Maximum atomic spin moments of crystals that contain nickel

For this report, 14 crystals that contain nickel were studied. Their maximum atomic spin moments, as calculated with r2SCAN in VASP 6.6.1, are shown in the table. Before these calculations, the crystal structures were relaxed with PBEsol, which is another method. The mean atomic mass does not come from the calculations, since it is fixed by the chemical formula.

\begin{tabular}{lrrr}
\hline
crystal & structure & max. spin moment of an atom (μB) & mean atomic mass (u) \\
\hline
CoNiPt2 & P3m1 & 2.11 & 126.95 \\
FeNiPt2 & P4/mmm & 3.42 & 126.17 \\
NiIr & P3m1 & 0.69 & 125.46 \\
CoNiPtRu3 & P4mm & 1.56 & 102.65 \\
CoNi8Pt3 & Pmmm & 2.04 & 92.81 \\
Fe5Co6NiPt2 & P4mm & 3.00 & 77.26 \\
CoNiRu & Pmm2 & 1.96 & 72.90 \\
Fe5Co3NiPt & P4mm & 3.07 & 70.98 \\
MnCoNi & I4mm & 3.09 & 57.52 \\
Fe3Co2Ni & P4/mmm & 3.00 & 57.35 \\
Fe2CoNi & Cmcm & 2.98 & 57.33 \\
Al3Co2Ni2 & R-3m & 1.63 & 45.17 \\
Sr2NiMoO6 & Fm-3m & 1.67 & 42.59 \\
MnCo2NiB4 & Pm & 1.69 & 34.34 \\
\hline
\end{tabular}

For this set of crystals, the mean atomic mass does not follow the maximum atomic spin moment in any obvious way. If the table is split, the 5 crystals that contain iron give a mean maximum atomic spin moment of 3.09 μB, and the remaining crystals give 1.83 μB.